The table lists the distance to the site's neighbours, maximum gap near the Fermi level and change in volume per atom of 11 fluorine-doped crystals that contain oxygen, calculated with PBEsol in GPAW.

```
crystal,crystal structure,defect,mean distance to neighbours (Å),max. gap near the Fermi level (eV),change in volume (%)
ScAlCu2O4,P-3m1,"F-doped, cell of 32 atoms",1.943,1.643,0.386
TiSi3O8,Immm,"F-doped, cell of 36 atoms",1.994,1.932,0.548
SiGeO4,Cmmm,"F-doped, cell of 24 atoms",2.050,2.211,4.103
SiGeN2O,Cc,"F-doped, cell of 30 atoms",2.056,1.805,2.054
ZrHfGe2O8,I-4,"F-doped, cell of 24 atoms",2.078,2.588,2.354
PbTiO3,P4mm,"F-doped, cell of 30 atoms",2.100,1.813,-1.701
Mg3Zn5O8,Pm,"F-doped, cell of 32 atoms",2.171,1.397,1.962
MgZn4O5,Cm,"F-doped, cell of 30 atoms",2.173,0.964,1.966
Zn2Sn3O8,P6_3mc,"F-doped, cell of 26 atoms",2.233,1.092,1.806
HfSnO4,Cmmm,"F-doped, cell of 24 atoms",2.253,2.042,2.099
Ba3Zr2O7,I4/mmm,"F-doped, cell of 24 atoms",2.324,3.328,0.478
```

Of all entries, F-doped SiGeO4 has the largest change in volume per atom and F-doped PbTiO3 the smallest: 4.103 % and -1.701 %. Maximum gap near the Fermi level and change in volume per atom appear unrelated in these data. Average change in volume per atom of the 3 crystals that contain germanium: 2.837 %. Of the others: 0.943 %. F-doped SiGeN2O and F-doped PbTiO3 have nearly the same maximum gap near the Fermi level (1.805 eV and 1.813 eV) but clearly different changes in volume per atom: 2.054 % and -1.701 %.